**Band gap and volume per atom of crystals that contain barium from calculation**

We calculated the band gap and volume per atom of 9 crystals that contain barium with PBE in Quantum ESPRESSO. The results are collected in the table. The column with the mean atomic mass follows from the formula alone.

| crystal | structure | band gap (eV) | volume per atom (Å³) | mean atomic mass (u) |
|---|---|---|---|---|
| BaCaZr2O6 | Imm2 | 3.704 | 14.20 | 46 |
| Ba4Hf5PbO15 | P4/mmm | 3.362 | 14.68 | 76 |
| BaCaZr2O6 | Cmmm | 3.165 | 14.38 | 46 |
| BaCaTi2O6 | I4mm | 2.144 | 13.32 | 37 |
| Ba3ZrTi2O9 | Cmmm | 2.036 | 13.75 | 50 |
| BaNi2As2 | C2/m | 0.000 | 20.47 | 81 |
| Ba2Ti2N3F3 | Cm | 0.000 | 15.12 | 47 |
| BaZrTe3 | P6_3/mmc | 0.000 | 34.95 | 122 |
| Ba2ScNbSe6 | Fm-3m | 0.000 | 27.91 | 89 |

In general, the mean atomic mass is higher where the volume per atom is larger. BaCaZr2O6 (Cmmm) and Ba3ZrTi2O9 run against this tendency. The volume per atom is 14.38 Å³ for BaCaZr2O6 (Cmmm) and 13.75 Å³ for Ba3ZrTi2O9, but the mean atomic mass of BaCaZr2O6 (Cmmm), 46 u, is lower than that of Ba3ZrTi2O9, 50 u.

The calculations leave open whether all of these crystals can be made. Some of them have only been proposed on paper.